Calculations with BLYP+D3(BJ) in SIESTA gave the lattice parameters a of the 6 crystals of space group R3m in this table. Unlike the other columns, the mean atomic mass comes from the formula, not from the calculations.

```
crystal	a (Å)	mean atomic mass (u)
AlGa3TlSb5	4.434	105
AlGa3TlAs5	4.109	82
In2SeS	4.031	85
GaInSe2	3.957	86
AlGa3TlP5	3.949	60
AlGa3TlN5	3.276	51
```

Of these, AlGa3TlSb5 has the largest lattice parameter a (4.434 Å) and AlGa3TlN5 the smallest lattice parameter a (3.276 Å). Crystals with a larger lattice parameter a mostly have a higher mean atomic mass.

The tendency does not hold for AlGa3TlAs5 against GaInSe2. With a lattice parameter a of 4.109 Å against 3.957 Å, AlGa3TlAs5 still has a mean atomic mass of 82 u, which is lower than the 86 u of GaInSe2. GaInSe2 and AlGa3TlP5 nearly match in lattice parameter a (3.957 Å, 3.949 Å). In mean atomic mass they clearly do not (86 u, 60 u). Such calculations leave open whether every crystal here can be made. Some exist only on paper.